**Crystals of space group C2/m: formation energy, effective hole mass and band gap**

For this report I calculated the formation energy, effective hole mass and band gap of 16 crystals of space group C2/m, using PBE in VASP 6.6.1, and the results are gathered in the table below. The column for mean atomic mass follows from the formula alone and did not need any calculation. These results do not show whether all of the crystals can be made in practice, and some of them have only been proposed on paper.

```
crystal    mean atomic mass (u)  formation energy (eV/atom)  hole mass (mₑ)  band gap (eV)
Sr4AlSbO8                  44.8                     -2.5994            2.62            2.5
Hf2SiGeO8                  48.8                     -2.7148            1.79            1.5
ZrHfSn2O8                  52.9                     -2.5567            1.77            2.1
ZrSi3O8                    25.3                     -2.6764            1.64            3.0
Li2TaNbO6                  38.4                     -2.6285            1.63            3.7
HfSi3O8                    32.6                     -2.7227            1.58            3.4
HgSiO3                     55.3                     -1.5340            1.38            0.4
Al5InN6                    27.8                     -0.8598            1.06            3.3
CsRbLi4I6                  84.0                     -1.4130            0.77            3.6
GaBiO3                     65.3                     -1.3802            0.74            1.7
Rb2LaLuS4                  76.6                     -1.8548            0.67            2.4
ScGaInN3                   45.3                     -0.4689            0.55            1.7
TlAu7O4                   137.3                     -0.0529            0.43            0.7
MgHfZnSe4                  83.4                     -0.9804            0.37            1.0
Sb4Te3S3                   96.6                     -0.1472            0.35            0.3
Pb6S5O                    118.3                     -0.5765            0.15            0.3
```

Of the crystals in the table, Sr4AlSbO8 has the largest effective hole mass (2.62 mₑ) and Pb6S5O has the smallest effective hole mass (0.15 mₑ). Crystals whose effective hole mass is larger mostly turn out to have a lower formation energy. Sr4AlSbO8 goes against this. Its effective hole mass is larger than that of HfSi3O8 (2.62 mₑ against 1.58 mₑ), yet its formation energy is higher (-2.5994 eV/atom against -2.7227 eV/atom). The mean effective hole mass is 0.39 mₑ for the 3 crystals that contain sulfur and 1.26 mₑ for all the others.